For 19 crystals of two elements we have calculated the net spin moments per atom with PBEsol, using GPAW, and the results are collected in the following table. The geometries entering these calculations come from a prior relaxation with rev-vdW-DF2. Unlike the other columns, the mean atomic mass is not calculated but simply read off from the formula.

| crystal | net moment per atom (μB) | mean atomic mass (u) |
|---|---|---|
| FeCl2 (CdI2 type) | 1.333 | 42.25 |
| FeCl2 (fluorite) | 1.333 | 42.25 |
| FeCl2 (R-3m) | 1.333 | 42.25 |
| FeCl2 (P-3m1) | 1.333 | 42.25 |
| FeI2 (P-3m1) | 1.333 | 103.21 |
| FeTe (P4/nmm) | 1.010 | 91.72 |
| CoCl2 (R-3m) | 1.000 | 43.28 |
| MnS2 (Fd-3m) | 0.944 | 39.69 |
| CrTe2 (Pa-3) | 0.821 | 102.40 |
| CrBr3 (R-3) | 0.750 | 72.93 |
| NiCl2 (R-3m) | 0.667 | 43.20 |
| NiI2 (R-3m) | 0.663 | 104.16 |
| ReTe2 (CdI2 type) | 0.343 | 147.14 |
| MnS2 (Pa-3) | 0.335 | 39.69 |
| MoCl3 (C2/m) | 0.250 | 50.58 |
| CuCl2 (C2/m) | 0.000 | 44.82 |
| MnCl2 (R-3m) | 0.000 | 41.95 |
| FeCl2 (C2/m) | 0.000 | 42.25 |
| FeI2 (CdI2 type) | 0.000 | 103.21 |

With 42.25 u and 41.95 u, FeCl2 (fluorite) and MnCl2 hardly differ in mean atomic mass, and yet the net spin moment per atom of FeCl2 (fluorite), 1.333 μB, is clearly distinct from that of MnCl2, 0.000 μB. The net spin moment per atom does not appear to follow the mean atomic mass in any clear way across this table.